**Distance to the site's neighbours and change in volume per atom of point defects in crystals that contain nickel from calculation**

Here I collect 6 point defects in crystals that contain nickel and give their distance to the site's neighbours and change in volume per atom, each calculated with EAM using LAMMPS.

```
crystal    crystal structure                                           defect  mean distance to neighbours (Å)  change in volume (%)
AlNiCu2                 P2/m  25% Au, +3.6% biaxial strain in the (010) plane                            2.667                  4.02
Ni2Pt                  P-3m1                                         12.5% Al                            2.618                  3.89
Fe3Co4Ni5                 Pm                                           10% Au                            2.567                  2.12
CoNiPt2                 Pmmm                                         12.5% Al                            2.675                  1.21
FeNi3             Cu3Au type                       Al-doped, cell of 32 atoms                            2.547                  0.76
Fe3CoNi2                P3m1                                         8.33% Pt                            2.640                 -0.29
```

The change in volume per atom and the distance to the site's neighbours do not appear to be related in any clear way here. The mean distance to the site's neighbours is 2.585 Å for the 3 crystals that contain iron and 2.653 Å for all other crystals here. I find the largest distance to the site's neighbours for CoNiPt2 with 12.5% Al, 2.675 Å, and the smallest for Al-doped FeNi3, 2.547 Å.